## Data brief: volume per atom and estimated Vickers hardness of crystals that contain gallium

The table lists the volume per atom and estimated Vickers hardness of 11 crystals that contain gallium, calculated with PBEsol in the unnamed plane-wave code.

```
crystal,structure,volume per atom (Å³),estimated Vickers hardness (GPa)
AlGaIn4P6,P3m1,23.640,5.34
Al3GaInAs5,R3m,23.822,5.57
GaIn2As3,P3m1,26.358,4.50
AlGa2In3P6,P3m1,22.753,5.76
Al2Ga4As5P,C222,22.277,6.52
Ga3AsP2,Imm2,20.912,7.50
Ga2SbAs,P3m1,25.600,5.26
Ga2BSbAs2,P3m1,21.036,7.88
AlGa2In3P6,C222,22.677,5.97
Ga2In2Sb3As,Pmm2,29.910,3.86
Ga5AsP3N,Imm2,18.528,8.18
```

In general, the estimated Vickers hardness was lower where the volume per atom was larger. Against this, Al3GaInAs5 had a larger volume per atom than AlGaIn4P6 (23.822 Å³ and 23.640 Å³), while its estimated Vickers hardness was higher (5.57 GPa and 5.34 GPa). Not all of these crystals are necessarily obtainable in practice, and some are purely hypothetical. Calculations of this kind did not settle that question.